## Calculated densities of states near the Fermi level for crystals of space group Pmn2_1

For 12 crystals of space group Pmn2_1, the densities of states near the Fermi level were calculated with LDA, using Quantum ESPRESSO 7.5. The results are collected in the table that follows. All structures entered the calculations already relaxed, the relaxation having been done with PBE. Unlike the other columns, the mean atomic mass was not calculated but derived from each formula.

| crystal | DOS within 0.2 eV of the Fermi level (states/eV per atom) | mean atomic mass (u) |
|---|---|---|
| AlCo2Sb | 0.76 | 66.65 |
| TiAlPdAs | 0.64 | 64.05 |
| FeCoB2 | 0.64 | 34.10 |
| ScNbB2 | 0.60 | 39.87 |
| CoPdB2 | 0.45 | 46.74 |
| TiPdSi2 | 0.43 | 52.61 |
| AlNi2Sb | 0.37 | 66.53 |
| AlCu2Sb | 0.33 | 68.96 |
| NiPdSi2 | 0.31 | 55.32 |
| NiPdGe2 | 0.28 | 77.59 |
| PdPtSiGe | 0.25 | 100.55 |
| NiIrSi2 | 0.19 | 76.77 |

Where the mean atomic mass is higher, the density of states near the Fermi level is generally lower. The tendency does not hold everywhere. For AlCo2Sb, the mean atomic mass is 66.65 u, above the 46.74 u of CoPdB2, but the density of states near the Fermi level of AlCo2Sb, 0.76 states/eV per atom, is higher than that of CoPdB2, 0.45 states/eV per atom. Similar mean atomic masses of 66.65 u and 66.53 u conceal a clear difference in density of states near the Fermi level between AlCo2Sb and AlNi2Sb: 0.76 states/eV per atom compared with 0.37 states/eV per atom.